This table gathers calculated work function and density of states near the Fermi level for 17 films that contain niobium. The calculations were done in Quantum ESPRESSO with PBEsol. All structures used here had first been relaxed with PBE.

| crystal | crystal structure | film | work function (eV) | DOS within 0.2 eV of the Fermi level (states/eV per atom) |
|---|---|---|---|---|
| Nb3W3Si8As4(010) | – | 12 Å, As at the surface | 4.78 | 0.396 |
| Ti2Nb3C5(001) | – | 11 Å, Ti at the surface | 4.02 | 0.419 |
| Nb4W2C3(10-10) | – | 8 Å, W at the surface | 4.14 | 0.749 |
| NbMo(110) | CsCl type | 13.7 Å | 4.59 | 0.822 |
| NbWSi4(010) | – | 12 Å, Si at the surface | 4.36 | 0.456 |
| Hf2Nb3C5(001) | – | 11 Å, Hf at the surface | 3.39 | 0.312 |
| Nb2C(10-10) | – | 8 Å, Nb at the surface | 3.38 | 0.872 |
| TiNbO4(010) | Cmmm | 6.8 Å | 4.26 | 0.686 |
| Nb2Se3(010) | P2_1/m | 6.9 Å | 4.90 | 0.456 |
| NbWMo(010) | Fmm2 | 11.4 Å | 4.66 | 0.831 |
| NbC(001) | rock salt | 9.0 Å | 3.69 | 0.411 |
| Nb3Ni2(110) | – | 12 Å, Ni at the surface | 4.24 | 1.268 |
| NbRu3(111) | Cu3Au type | 6.7 Å | 4.82 | 1.325 |
| TaNb2N3(10-10) | – | 8 Å, Ta at the surface | 4.05 | 0.474 |
| TiNbC2(10-10) | R-3m | 5.4 Å | 4.08 | 0.621 |
| TaNb2(001) | Fmmm | 21.1 Å | 4.63 | 1.389 |
| Ti9Nb2(10-10) | – | 14 Å, Nb at the surface | 3.91 | 1.266 |

- We see no clear link between the work function and the density of states near the Fermi level among these crystals.
- Taking only the 6 crystals that contain carbon, we get a mean work function of 3.78 eV. The other crystals give 4.47 eV.
- Of the crystals in the table, Nb2Se3(010) has the largest work function, at 4.90 eV, and Nb2C(10-10) has the smallest work function, at 3.38 eV.